# Band gaps for a set of crystals that contain zinc

Table 1 lists the band gaps of 7 crystals that contain zinc, calculated at the PBE level with VASP 6.6.1. All calculations were performed on structures relaxed beforehand with r2SCAN. The mean atomic mass is not a calculated quantity but follows directly from the chemical formula.

```
crystal     structure  band gap (eV)  mean atomic mass (u)
ZnCd3HgSe5         Cm          0.273                 99.81
Zn2TeSe          R-3m          0.000                 84.33
ZnCd5Se3S3       P3m1          0.678                 80.04
ZrZnCu2Se4      I-42m          0.786                 74.95
ZnCdSnO3         Pmm2          0.477                 57.42
Zn4SiGeO8         I-4          2.402                 35.02
LiZn2O3          C2/c          0.000                 30.95
```

Comparing the mean atomic mass with the band gap across the table reveals no clear trend.